Here you find 14 crystals that contain arsenic. For each of them, the effective electron mass and minimum direct gap were calculated with LDA in GPAW, and the table shows the results.

```
crystal,structure,electron mass (mₑ),minimum direct gap (eV)
Pb3AsPO8,R3m,0.575,3.2
SbAsO4,I4_1/a,0.619,2.3
TiCoAs,half-Heusler,0.985,2.2
AlAs,zinc blende,0.307,2.0
ZrRhAs,half-Heusler,0.314,1.5
Al4As3P,Pmm2,0.296,1.3
GaAl3As4,P-43m,0.140,1.2
Al3CuAs2S2,P-4m2,0.205,1.2
NaMgAs,P4/nmm,0.115,1.1
Ba3Sn2As4,P2_1/c,0.553,0.7
Al2SbAs,P-4m2,0.141,0.7
Ca3AsN,Pm-3m,0.220,0.6
AlGa2InAs4,P-4m2,0.033,0.4
In4AsP3,Pmm2,0.028,0.3
```

The largest minimum direct gap in the table belongs to Pb3AsPO8 and the smallest minimum direct gap to In4AsP3. If you compare the minimum direct gap and the effective electron mass column, you will see that a larger minimum direct gap mostly goes with a larger effective electron mass. One exception is Al4As3P, whose minimum direct gap of 1.3 eV is larger than the 0.7 eV of Ba3Sn2As4, whilst its effective electron mass, 0.296 mₑ, is smaller than 0.553 mₑ.